What follows is a table of lattice parameter a and transverse speed of sound for 7 crystals with the cubic perovskite structure, computed with MACE-MPA-0 in MACE.

```
crystal   a (Å)  transverse speed of sound (km/s)
ScAlO3   3.6325                               5.5
MgTiO3   3.8473                               4.6
CaTiO3   3.8887                               5.1
SrTiO3   3.9433                               4.7
BaTiO3   4.0314                               4.2
SrNbO3   4.0788                               3.7
KPbCl3   5.7038                               1.6
```

ScAlO3 has the highest transverse speed of sound here (5.5 km/s), and KPbCl3 the lowest (1.6 km/s). By and large, the lattice parameter a is smaller for crystals whose transverse speed of sound is higher. Not every crystal follows the trend. For CaTiO3 the transverse speed of sound is 5.1 km/s, higher than the 4.6 km/s of MgTiO3, and still its lattice parameter a (3.8887 Å) is larger than that of MgTiO3 (3.8473 Å). With only one element changing down its group, MgTiO3 4.6 km/s, CaTiO3 5.1 km/s, SrTiO3 4.7 km/s, BaTiO3 4.2 km/s, the transverse speed of sound shows no single direction.